The following maximum atomic spin moments of 9 crystals of two elements come from calculations I ran in VASP with PBEsol. The mean atomic mass column comes from the formula alone, not from the calculations.

```json
[
  {"crystal": "GdGa (R-3m)", "mean atomic mass (u)": 113, "max. spin moment of an atom (μB)": 6.84},
  {"crystal": "FeBi (Cmcm)", "mean atomic mass (u)": 132, "max. spin moment of an atom (μB)": 2.11},
  {"crystal": "MnFe3 (Fm-3m)", "mean atomic mass (u)": 56, "max. spin moment of an atom (μB)": 2.10},
  {"crystal": "YFe3 (R-3m)", "mean atomic mass (u)": 64, "max. spin moment of an atom (μB)": 1.95},
  {"crystal": "LuFe2 (cubic Laves)", "mean atomic mass (u)": 96, "max. spin moment of an atom (μB)": 1.63},
  {"crystal": "Co7Cu3 (Amm2)", "mean atomic mass (u)": 60, "max. spin moment of an atom (μB)": 1.59},
  {"crystal": "NiO (Cmc2_1)", "mean atomic mass (u)": 37, "max. spin moment of an atom (μB)": 1.25},
  {"crystal": "Ti5Co11 (P4mm)", "mean atomic mass (u)": 55, "max. spin moment of an atom (μB)": 1.11},
  {"crystal": "Ni2Cu (P-3m1)", "mean atomic mass (u)": 60, "max. spin moment of an atom (μB)": 0.65}
]
```

I find the largest value of maximum atomic spin moment for GdGa, 6.84 μB, and the smallest for Ni2Cu, 0.65 μB. As a rule, a larger maximum atomic spin moment goes with a higher mean atomic mass in this table, with some exceptions. The tendency does not hold for MnFe3 and LuFe2. Although MnFe3 has the larger maximum atomic spin moment, 2.10 μB compared with 1.63 μB, its mean atomic mass of 56 u is lower than the 96 u of LuFe2. There is a further exception in my results. For NiO I obtain a maximum atomic spin moment of 1.25 μB and a mean atomic mass of 37 u, whereas for Ni2Cu the values are 0.65 μB and 60 u. So NiO has the larger maximum atomic spin moment, yet its mean atomic mass is lower than that of Ni2Cu. Although the maximum atomic spin moment of FeBi (2.11 μB) is close to that of MnFe3 (2.10 μB), their values of mean atomic mass, 132 u and 56 u, are well separated.